## Calculated gap between filled and empty levels and maximum atomic spin moment of phosphorus-doped crystals

The entries of the following table give the gap between filled and empty levels and maximum atomic spin moment of 15 phosphorus-doped crystals, as computed with PBE in CP2K 2026.2. The crystal structures used here had been relaxed beforehand with PBEsol.

```
crystal,crystal structure,defect,gap between filled and empty levels (eV),max. spin moment of an atom (μB)
BaS,rock salt,"P-doped, cell of 32 atoms",0.0,0.781
Si3GeO8,Cmmm,"P-doped, cell of 24 atoms",1.0,0.915
Y2TaNbO8,P1,"P-doped, cell of 24 atoms",0.4,0.486
LaScTa2O8,Cm,"P-doped, cell of 24 atoms",0.6,0.696
SrTiO3,P4/mmm,"P-doped, +1% biaxial strain in the (001) plane, cell of 30 atoms",0.2,0.782
ZrHfGe2O8,I-4,"P-doped, cell of 24 atoms",0.1,0.372
La5YO9,Cm,"P-doped, cell of 30 atoms",0.2,0.715
CsRbIn2Te4,C2,"P-doped, cell of 32 atoms",0.2,0.740
Si2N2O,Cmc2_1,"P-doped, cell of 30 atoms",1.1,0.878
KLaTi2O6,Pmm2,"P-doped, cell of 40 atoms",0.6,0.649
GeO2,I4_1/amd,"P-doped, cell of 30 atoms",0.9,0.914
ZrO2,P2_1/c,"P-doped, cell of 24 atoms",0.7,0.723
NaS,P6_3/mmc,"P-doped, +1% biaxial strain in the (0001) plane, cell of 32 atoms",0.0,0.638
SiO2,P4_2/mnm,"P-doped, cell of 24 atoms",1.0,0.952
HfSiSn2O8,Cmmm,"P-doped, cell of 24 atoms",0.8,0.879
```

P-doped KLaTi2O6 and P-doped NaS have almost the same maximum atomic spin moment, 0.649 μB and 0.638 μB, yet their values of the gap between filled and empty levels differ clearly, at 0.6 eV and 0.0 eV. The maximum atomic spin moment and the gap between filled and empty levels broadly rise together. Where the maximum atomic spin moment is larger, the gap between filled and empty levels is usually larger too. Comparing P-doped BaS with P-doped Y2TaNbO8 shows a departure from the tendency: P-doped BaS has the larger maximum atomic spin moment (0.781 μB versus 0.486 μB) but the smaller gap between filled and empty levels (0.0 eV versus 0.4 eV). For the 4 crystals that contain silicon, the gap between filled and empty levels averages 1.0 eV. The remaining entries average 0.4 eV.